## Mercury vacancies: defect formation energy and density of states near the Fermi level

The following table presents calculated values of the defect formation energy and density of states near the Fermi level for 6 mercury vacancies. The calculations were performed in GPAW with r2SCAN.

```
crystal     crystal structure                        defect  defect formation energy (eV)  DOS within 0.4 eV of the Fermi level (states/eV per atom)
Na2Li4HgPb             P4/mmm  Hg vacancy, cell of 31 atoms                          1.25                                                       0.37
MgHg2N2                 P-3m1  Hg vacancy, cell of 34 atoms                          1.03                                                       0.43
LiHg                CsCl type  Hg vacancy, cell of 31 atoms                          0.11                                                       0.30
Mg5Hg3               P6_3/mcm  Hg vacancy, cell of 31 atoms                          1.09                                                       0.30
BaHg                CsCl type  Hg vacancy, cell of 31 atoms                          1.26                                                       0.79
KHg2                     Imma  Hg vacancy, cell of 23 atoms                          0.05                                                       0.44
```

With values of 1.25 eV and 1.26 eV, the Hg vacancy in Na2Li4HgPb and the Hg vacancy in BaHg are nearly alike in defect formation energy, whereas their density of states near the Fermi level of 0.37 states/eV per atom and 0.79 states/eV per atom sets them clearly apart. The density of states near the Fermi level does not appear to follow the defect formation energy in any consistent way across this set of crystals.

Only neutral defects are treated, with energies defined relative to the pure elements as the source and sink of atoms.